This table brings together 8 crystals of the WC type and their lattice parameter a and density of states near the Fermi level. The numbers come from WC calculations run in SIESTA.

```
crystal  a (Å)  DOS within 0.2 eV of the Fermi level (states/eV per atom)
NbN       2.95                                                      0.118
HfN       3.07                                                      0.754
MnCo      2.44                                                      1.291
FeNi      2.48                                                      0.821
LiPt      2.73                                                      0.302
CoCu      2.46                                                      1.032
CuPt      2.69                                                      0.403
MoP       3.22                                                      0.388
```

On the whole, crystals with a higher density of states near the Fermi level have a smaller lattice parameter a, though not every pair follows this. Not every crystal fits, though. HfN has a higher density of states near the Fermi level than LiPt (0.754 states/eV per atom against 0.302 states/eV per atom), yet a larger lattice parameter a (3.07 Å against 2.73 Å). Of all the crystals in the table, MoP has the largest lattice parameter a at 3.22 Å, while MnCo has the smallest lattice parameter a at 2.44 Å.